For 9 films with (100) faces, we calculate the density of states near the Fermi level and work function with PBE, running the calculations in CP2K 2026.2, and collect the results in the table below. Before these calculations, LDA relaxes the crystal structures.

<table>
<tr><th>crystal</th><th>crystal structure</th><th>film</th><th>DOS within 0.2 eV of the Fermi level (states/eV per atom)</th><th>work function (eV)</th></tr>
<tr><td>CoHgPd2O4(100)</td><td>C2/m</td><td>17.7 Å</td><td>0.6</td><td>3.838</td></tr>
<tr><td>Li3AlMo2O6(100)</td><td>C2/m</td><td>4.5 Å</td><td>0.7</td><td>3.881</td></tr>
<tr><td>TaW(100)</td><td>Cmmm</td><td>6.4 Å</td><td>1.5</td><td>3.975</td></tr>
<tr><td>Al8Co3(100)</td><td>C2/m</td><td>8.0 Å</td><td>0.4</td><td>3.981</td></tr>
<tr><td>AlNi2Bi(100)</td><td>Pmn2_1</td><td>3.9 Å</td><td>0.7</td><td>4.076</td></tr>
<tr><td>LaPd2Sb2(100)</td><td>P4/nmm</td><td>9.2 Å</td><td>0.5</td><td>4.084</td></tr>
<tr><td>HfAl3(100)</td><td>I4/mmm</td><td>7.9 Å</td><td>0.5</td><td>4.335</td></tr>
<tr><td>WMoSi4(100)</td><td>C2/m</td><td>15.6 Å</td><td>0.3</td><td>4.527</td></tr>
<tr><td>Ni3Mo(100)</td><td>Pmmn</td><td>4.1 Å</td><td>0.8</td><td>4.976</td></tr>
</table>

In these crystals, the work function does not follow the density of states near the Fermi level in any clear way. On average, the work function comes to 4.461 eV for the 3 crystals that contain molybdenum and to 4.048 eV for the rest.